# Results for crystals of two elements: density and volume per atom

This table collects 14 crystals of two elements. Their density and volume per atom were calculated with VASP at the PBE level. The mean atomic mass is not a calculated result. It follows directly from the formula. PBE usually gives volumes slightly larger than measured, so the densities here are likely slightly too low.

```
crystal  structure  density (g/cm³)  volume per atom (Å³)  mean atomic mass (u)
NaH3          R-3m            0.973                 11.10                     7
SiCl          Cmcm            1.821                 28.97                    32
Cs2H        P6/mmm            2.280                 64.78                    89
Si3B4         Cmmm            2.449                 12.35                    18
BeS           Cmmm            2.547                 13.39                    21
Si3O          R-3c            3.298                 12.62                    25
ZnS2        I4/mmm            3.919                 18.29                    43
CsMn2       P6/mmm            4.143                 32.44                    81
Ti6O         P-31m            4.683                 15.36                    43
Al2Rh       P4/mmm            5.114                 16.98                    52
Sr3Pt       I4/mmm            5.590                 34.01                   114
BaSn3     P6_3/mmc            6.278                 32.63                   123
Sb3Br        Fm-3m            6.902                 26.78                   111
MnAs       WC type            7.375                 14.62                    65
```

There is a general trend in the table for the mean atomic mass to be higher where the volume per atom is larger. An example that goes the other way: the volume per atom of SiCl (28.97 Å³) is larger than that of MnAs (14.62 Å³), and still SiCl has a lower mean atomic mass, 32 u compared with 65 u. Cs2H and BaSn3 form another exception. The volume per atom of Cs2H is 64.78 Å³ and that of BaSn3 is 32.63 Å³, so Cs2H has the larger volume per atom of the two. Its mean atomic mass, however, is lower: 89 u for Cs2H against 123 u for BaSn3. Of all entries, NaH3 has the smallest volume per atom and Cs2H the largest, at 11.10 Å³ and 64.78 Å³ respectively.